**Defect formation energy and maximum gap near the Fermi level of point defects in crystals that contain sodium**

The table below gives the defect formation energy and maximum gap near the Fermi level of 8 point defects in crystals that contain sodium, calculated with PBEsol in VASP 6.6.1.

```
crystal,crystal structure,defect,defect formation energy (eV),max. gap near the Fermi level (eV)
Na3As,P6_3/mmc,"Na-on-As antisite, cell of 24 atoms",1.792,0.8
K2Na3F5,R-3m,"F vacancy (site 2 of 3), cell of 29 atoms",6.446,4.8
Na3ClO,Pm-3m,"O vacancy, cell of 34 atoms",4.841,1.2
Na2AlGaO4,C2/m,"Ga-on-Al antisite, cell of 32 atoms",2.825,3.7
Na2PdC2,P-3m1,"Pd-on-Na antisite, −2% biaxial strain in the (0001) plane, cell of 30 atoms",2.141,0.4
Na4SnO4,P-1,"Cu interstitial, cell of 37 atoms",2.447,1.3
K4NaCl5,C2/m,"K vacancy (site 2 of 2), cell of 29 atoms",5.235,5.1
NaV3O8,P2_1/m,"O interstitial, cell of 49 atoms",0.701,1.3
```

- The largest maximum gap near the Fermi level in the table belongs to the K vacancy in K4NaCl5 (5.1 eV). The smallest maximum gap near the Fermi level belongs to the Pd-on-Na antisite in Na2PdC2 (0.4 eV).
- Crystals with a larger maximum gap near the Fermi level tend, on the whole, to have a higher defect formation energy as well.
- The O interstitial in NaV3O8 and the Pd-on-Na antisite in Na2PdC2 illustrate an exception: the maximum gap near the Fermi level of the O interstitial in NaV3O8 (1.3 eV) is larger than that of the Pd-on-Na antisite in Na2PdC2 (0.4 eV), but the defect formation energy of the O interstitial in NaV3O8 (0.701 eV) is lower than that of the Pd-on-Na antisite in Na2PdC2 (2.141 eV).

Defect energies are given for neutral defects, with atoms exchanged with the pure elements.